In this section we look at 11 crystals that contain tin, whose density of states near the Fermi level, mean nearest-neighbour distance and formation energy were calculated with PBEsol in VASP and are given in the table below.

| crystal | DOS within 0.2 eV of the Fermi level (states/eV per atom) | mean nearest-neighbour distance (Å) | formation energy (eV/atom) |
|---|---|---|---|
| Li4SiSnSb4 (Amm2) | 0.276 | 2.705 | -0.07 |
| NbW2Si5Sn (Cm) | 0.286 | 2.626 | -0.32 |
| NbSnPb2O6 (I4mm) | 0.471 | 2.071 | -1.76 |
| NiAu2PdSn4 (P-3m1) | 0.414 | 2.662 | -0.34 |
| Ag2PdSn (P3m1) | 0.319 | 2.758 | -0.05 |
| Hg2SnS3 (Immm) | 0.264 | 2.749 | -0.22 |
| NbSnO4 (R-3m) | 0.307 | 2.120 | -2.08 |
| FeCu2SnS4 (I-42m) | 0.400 | 2.281 | -0.35 |
| AuSn8Sb (C222) | 0.476 | 2.904 | -0.02 |
| WSnS4 (Cmmm) | 0.454 | 2.404 | -0.28 |
| Nb3Sn (Cu3Au type) | 0.998 | 2.950 | -0.12 |

In most cases, a crystal with a larger mean nearest-neighbour distance also has a higher formation energy, though this should be read as a tendency rather than a strict rule. NiAu2PdSn4 is one case that doesn't fit. Its mean nearest-neighbour distance of 2.662 Å is larger than the 2.404 Å of WSnS4. Its formation energy of -0.34 eV/atom is lower than the -0.28 eV/atom of WSnS4. The mean nearest-neighbour distance is largest for Nb3Sn, where it reaches 2.950 Å, and smallest for NbSnPb2O6, where it comes to 2.071 Å.